### Phosphorus-doped crystals: gap between filled and empty levels and maximum atomic spin moment

The gap between filled and empty levels and maximum atomic spin moment of 6 phosphorus-doped crystals were computed at the LDA level with SIESTA. The table below collects the results. Structural relaxation had been done earlier with HSE06, and those structures were used as input.

```
crystal   crystal structure                     defect  gap between filled and empty levels (eV)  max. spin moment of an atom (μB)
ZnGa2S4               P-42m  P-doped, cell of 28 atoms                                     0.350                               0.7
SrZrO3                 Pnma  P-doped, cell of 40 atoms                                     0.271                               0.6
Ba2In2O5               Ima2  P-doped, cell of 36 atoms                                     0.185                               0.6
MgGeO3                  R-3  P-doped, cell of 40 atoms                                     0.603                               0.6
Zr3GeO8               I-42m  P-doped, cell of 24 atoms                                     0.096                               0.6
Ca2Ta2O7              Fd-3m  P-doped, cell of 44 atoms                                     0.000                               0.5
```

- A larger gap between filled and empty levels generally went together with a larger maximum atomic spin moment.
- One exception was P-doped MgGeO3: its gap between filled and empty levels was larger than that of P-doped ZnGa2S4 (0.603 eV against 0.350 eV), yet its maximum atomic spin moment was smaller (0.6 μB against 0.7 μB).
- At 0.603 eV, P-doped MgGeO3 showed the largest gap between filled and empty levels of the table. P-doped Ca2Ta2O7 showed the smallest gap between filled and empty levels, at 0.000 eV.